### Minimum direct gap, ionisation energy and electron affinity of films that contain selenium from calculation

The table below collects the calculated minimum direct gap, ionisation energy and electron affinity of 17 films that contain selenium, obtained with HSE06@PBE in GPAW 26.7.0. Structural relaxation preceded these calculations and was done with r2SCAN.

\begin{tabular}{lrrrrr}
\hline
crystal & crystal structure & film & minimum direct gap (eV) & ionisation energy (eV) & electron affinity (eV) \\
\hline
MgPbSe2(11-20) & R-3m & 4.1 Å & 3.23 & 5.78 & 2.77 \\
Zn2TeSe(11-20) & P3m1 & 6.3 Å & 2.94 & 6.18 & 3.24 \\
SnSeS(110) & Imma & 8.0 Å & 1.50 & 6.38 & 4.88 \\
Mg2SeS(100) & Pmmn & 3.8 Å & 2.90 & 6.05 & 3.15 \\
Zn3Te2Se(11-20) & P3m1 & 8.5 Å & 2.56 & 5.87 & 3.31 \\
ZrSeO(100) & P4/nmm & 5.5 Å & 1.82 & 5.29 & 3.48 \\
ZnCd2SeS2(100) & I-4m2 & 6.1 Å & 2.41 & 6.23 & 3.82 \\
ZnSe(110) & zinc blende & 12.0 Å & 2.68 & 6.34 & 3.66 \\
BaSe(110) & rock salt & 9.3 Å & 2.89 & 4.54 & 1.73 \\
Ca3SeS2(11-20) & P-6m2 & 6.0 Å & 2.77 & 4.96 & 2.26 \\
MgHgSe2(11-20) & R3m & 8.6 Å & 2.17 & 6.36 & 4.19 \\
ZnCd2TeSe2(11-20) & P3m1 & 4.4 Å & 2.78 & 6.17 & 3.39 \\
MgZn2Se3(010) & Imm2 & 12.2 Å & 2.94 & 6.70 & 3.75 \\
Cs2Se(001) & Pnma & 21.4 Å & 2.43 & 3.45 & 1.08 \\
Cd3TeSe2(10-10) & P6\_3mc & 7.6 Å & 1.76 & 5.81 & 4.05 \\
Cd3Te2Se(010) & Imm2 & 13.5 Å & 1.73 & 5.76 & 4.03 \\
GaInAg2Se4(100) & I-4 & 6.0 Å & 1.63 & 6.18 & 4.64 \\
\hline
\end{tabular}

Of the crystals listed, MgPbSe2(11-20) has the largest minimum direct gap, 3.23 eV, and SnSeS(110) the smallest, 1.50 eV. In general, a larger electron affinity goes with a smaller minimum direct gap, though not in every case.

An exception appears with MgZn2Se3(010) and Cs2Se(001). Although MgZn2Se3(010) has the larger electron affinity (3.75 eV against 1.08 eV), its minimum direct gap of 2.94 eV is larger than the 2.43 eV of Cs2Se(001). Among the 4 crystals that contain magnesium, the mean minimum direct gap is 2.81 eV, compared with 2.30 eV for the remaining ones.